# Calculated maximum zone-centre phonon frequency without LO shift and volume per atom across crystals that contain niobium

For 10 crystals that contain niobium, the maximum zone-centre phonon frequency without LO shift and volume per atom listed here were calculated with MACE-MPA-0, using MACE.

```
crystal     structure  max. phonon at Γ, no LO shift (cm⁻¹)  volume per atom (Å³)
NbTlO4           Cmmm                                689.25                  13.9
NbW3C4         P4/mmm                                622.65                  10.8
ScNbC2         P4/mmm                                622.60                  11.9
Nb3Ir4WSi4         Pm                                396.49                  14.7
NbAlO4           Pmma                                731.24                  13.6
Zr3NbO8         P-4m2                                616.50                  11.5
Nb2CO            R-3m                                439.64                  11.6
TiNbV2O8         C2/m                                670.91                  11.1
Nb15Sn          Pm-3m                                211.99                  18.4
Hf2NbWO8           Pm                                695.22                  12.7
```

Here the volume per atom and the maximum zone-centre phonon frequency without LO shift appear to vary independently of each other.

Not all of these crystals are necessarily makeable, and calculations of this kind do not settle the question. Some exist only on paper.